### Table of band gap and electron affinity for sheets that contain hafnium

The table lists the band gap and electron affinity of 7 sheets that contain hafnium, calculated with PBE0@PBE in GPAW 26.7.0. Lattice parameters and atomic positions were fixed at the values from a PBE+D3(BJ) relaxation.

```
crystal             form  band gap (eV)  electron affinity (eV)
ZrHf2Se6        3 layers          1.756                    4.49
Hf3Se2S4        2 layers          2.174                    4.49
HfPtS4      single layer          2.142                    4.64
Hf2Se3S         3 layers          1.875                    4.50
HfSe2           2 layers          1.870                    4.39
HfSn2Se6        2 layers          1.571                    5.08
ZrHf2Se4S2      2 layers          1.931                    4.50
```

The values of band gap scatter without a clear dependence on electron affinity. HfSe2 sits at the bottom of the electron affinity range with 4.39 eV, and HfSn2Se6 at the top with 5.08 eV.